## Calculated formation energy, effective hole mass, density and volume per atom of crystals of three elements

The formation energy, effective hole mass, density and volume per atom of 7 crystals of three elements were calculated with PBE. The program was VASP. The results are in the table.

| crystal | structure | formation energy (eV/atom) | hole mass (mₑ) | density (g/cm³) | volume per atom (Å³) |
|---|---|---|---|---|---|
| MgGeP2 | I-42d | -0.326 | 0.270 | 2.93 | 22.5 |
| Pb2SeS | P3m1 | -0.480 | 0.358 | 6.24 | 35.0 |
| Al3AsP2 | Cm | -0.577 | 0.306 | 2.78 | 21.7 |
| Ga4N3F3 | C2 | -1.060 | 1.218 | 5.58 | 11.2 |
| Mg5ZnSe6 | Cmmm | -1.094 | 0.502 | 4.43 | 20.6 |
| Hf5SnN8 | F-43m | -1.355 | 0.580 | 9.97 | 13.4 |
| ScB3O6 | C2 | -2.706 | 2.232 | 2.41 | 11.9 |

Crystals with a larger effective hole mass mostly have a smaller volume per atom. Compare Pb2SeS and MgGeP2. The effective hole mass is larger for Pb2SeS, 0.358 mₑ against 0.270 mₑ. Still, the volume per atom of Pb2SeS is larger, 35.0 Å³ against 22.5 Å³. The volume per atom ranges from 11.2 Å³ for Ga4N3F3 to 35.0 Å³ for Pb2SeS.

With PBE, volumes usually come out slightly too large, and densities slightly too low.